Calculated values for crystals of space group R3: linear thermal expansion coefficient at 300 K, shear modulus and mean nearest-neighbour distance

Collected below are the linear thermal expansion coefficient at 300 K, shear modulus and mean nearest-neighbour distance of 9 crystals of space group R3, obtained from PET-OMAD-S calculations carried out with UPET. Unlike the other columns, the mean atomic mass requires no calculation, since it is fixed by the formula.

\begin{tabular}{lrrrr}
\hline
crystal & linear thermal expansion at 300 K (×10⁻⁶/K) & shear modulus (GPa) & mean atomic mass (u) & mean nearest-neighbour distance (Å) \\
\hline
Al3GaO6 & 6.3 & 133.3 & 24.7 & 1.8736 \\
Co3NiSi4 & 9.4 & 109.5 & 43.5 & 2.3015 \\
AlGa3O6 & 7.0 & 104.8 & 33.2 & 1.9078 \\
Mg2TiSiO6 & 7.3 & 98.3 & 22.1 & 1.8565 \\
Co3PdSi4 & 10.2 & 90.0 & 49.4 & 2.3247 \\
Co3PtSi4 & 10.0 & 82.6 & 60.5 & 2.3416 \\
Mg2TiSnO6 & 7.8 & 77.5 & 31.1 & 1.9729 \\
Ba2SrAl3Si3H3 & 14.5 & 37.5 & 44.2 & 2.1319 \\
Ca3Ga3Ge2SnH3 & 18.1 & 30.7 & 49.7 & 2.0972 \\
\hline
\end{tabular}

Where the shear modulus is higher, the linear thermal expansion coefficient at 300 K is usually smaller. Counter to this trend, the shear modulus of Co3NiSi4 (109.5 GPa) is higher than that of Mg2TiSiO6 (98.3 GPa), and yet the linear thermal expansion coefficient at 300 K of Co3NiSi4 (9.4 ×10⁻⁶/K) is larger than that of Mg2TiSiO6 (7.3 ×10⁻⁶/K). A further exception is provided by Co3PdSi4 and Mg2TiSnO6. Although Co3PdSi4 has the higher shear modulus (90.0 GPa against 77.5 GPa), its linear thermal expansion coefficient at 300 K is larger than that of Mg2TiSnO6 (10.2 ×10⁻⁶/K against 7.8 ×10⁻⁶/K). At the upper end of the shear modulus values stands Al3GaO6 with 133.3 GPa. The lower end is held by Ca3Ga3Ge2SnH3, with 30.7 GPa. The series Co3NiSi4 109.5 GPa, Co3PdSi4 90.0 GPa, Co3PtSi4 82.6 GPa descends one group of the periodic table, and the shear modulus decreases steadily along it.